**The maximum zone-centre phonon frequency without LO shift, volume per atom and density of crystals that contain selenium from calculation**

We start with 6 crystals that contain selenium. Their maximum zone-centre phonon frequency without LO shift, volume per atom and density were calculated with r2SCAN in VASP, and the table shows the results. The mean atomic mass was not obtained from the calculations but simply worked out from each formula.

\begin{tabular}{lrrrrr}
\hline
crystal & structure & mean atomic mass (u) & max. phonon at Γ, no LO shift (cm⁻¹) & volume per atom (Å³) & density (g/cm³) \\
\hline
SnPbSe2 & Pmm2 & 121 & 104.2 & 28.831 & 6.967 \\
Pb2TeSe & P4mm & 155 & 106.0 & 32.706 & 7.882 \\
Ba2SeS & P4/mmm & 96 & 151.1 & 35.380 & 4.525 \\
CuAgSe & Cmcm & 83 & 219.2 & 20.052 & 6.912 \\
Hg4TeSe2S & P-42m & 140 & 224.4 & 30.191 & 7.700 \\
Ge3SeS2 & P-3m1 & 60 & 252.2 & 20.441 & 4.888 \\
\hline
\end{tabular}

The density ranges from 4.525 g/cm³ for Ba2SeS up to 7.882 g/cm³ for Pb2TeSe. If you sort the table by mean atomic mass, you will find that a higher mean atomic mass generally means a higher density. One exception is worth pointing out: Ba2SeS has a higher mean atomic mass than CuAgSe (96 u against 83 u), but its density is lower, 4.525 g/cm³ compared with 6.912 g/cm³. Ba2SeS has the heavier atoms, yet it is less dense than CuAgSe. The reason lies in the volume: an atom in Ba2SeS takes up 35.380 Å³, one in CuAgSe only 20.052 Å³. Since density is mean atomic mass over volume per atom, this difference in volume decides the comparison. Taking the mean density of the 3 crystals that contain sulfur gives 5.704 g/cm³, and the same mean for all the others gives 7.254 g/cm³.